For 10 point defects in crystals that contain indium, the distance to the site's neighbours, change in volume per atom and density of states near the Fermi level were computed at the LDA level in VASP and are listed here.

```
crystal     crystal structure                      defect  mean distance to neighbours (Å)  change in volume (%)  DOS within 0.4 eV of the Fermi level (states/eV per atom)
Al3InC3                 P-6m2                     4.76% N                           2.0355                 -0.66                                                      0.238
Hf2InC               P6_3/mmc   P-doped, cell of 32 atoms                           2.4010                  2.25                                                      0.309
TiMnIn2O6               P-6m2  Sn-doped, cell of 30 atoms                           2.4263                  1.82                                                      0.229
In3As2N                  P3m1                      25% Ge                           2.6089                 -0.69                                                      0.206
Ga2InSbAs2               P3m1  Bi-doped, cell of 24 atoms                           2.6522                  0.91                                                      0.055
GaInBi2                   R3m                      25% Se                           2.6714                 -3.75                                                      0.243
GaInSbAs                  R3m  Se-doped, cell of 28 atoms                           2.6901                  1.36                                                      0.153
GaInSb2                   R3m                      25% Sn                           2.8312                  1.54                                                      0.178
MgAl2InSi2             Pmn2_1  Sn-doped, cell of 24 atoms                           2.9157                  3.11                                                      0.354
In                     I4/mmm  Al-doped, cell of 27 atoms                           3.2115                 -0.88                                                      0.422
```

The change in volume per atom was largest for Sn-doped MgAl2InSi2 (3.11 %) and smallest for GaInBi2 with 25% Se (-3.75 %). The distance to the site's neighbours did not follow the change in volume per atom in any clear way here.